## Calculated lattice parameter c and mean nearest-neighbour distance of crystals with the rutile structure

Listed here are lattice parameter c and mean nearest-neighbour distance for 11 crystals with the rutile structure. They were obtained from calculations with VASP 6.6.1 at the PBE level.

\begin{tabular}{lrr}
\hline
crystal & c (Å) & mean nearest-neighbour distance (Å) \\
\hline
WO2 & 2.7109 & 1.9843 \\
TaO2 & 2.8843 & 2.0253 \\
GeO2 & 2.9080 & 1.9007 \\
VF2 & 3.2864 & 2.0928 \\
GeS2 & 3.4624 & 2.3490 \\
RuS2 & 3.6625 & 2.3327 \\
GeSe2 & 3.8062 & 2.5601 \\
FeBr2 & 3.8264 & 2.5868 \\
SnF2 & 3.8555 & 2.4038 \\
SrF2 & 3.8859 & 2.4356 \\
GeTe2 & 4.2011 & 2.8332 \\
\hline
\end{tabular}

A larger lattice parameter c mostly goes with a larger mean nearest-neighbour distance in this set. SnF2 and GeSe2 do not follow this tendency. SnF2 has the larger lattice parameter c (3.8555 Å against 3.8062 Å), but its mean nearest-neighbour distance (2.4038 Å) is smaller than that of GeSe2 (2.5601 Å).

The mean nearest-neighbour distance increases steadily along the series GeO2 1.9007 Å, GeS2 2.3490 Å, GeSe2 2.5601 Å, GeTe2 2.8332 Å. GeTe2 has the largest mean nearest-neighbour distance in this set (2.8332 Å). The smallest value is that of GeO2 (1.9007 Å).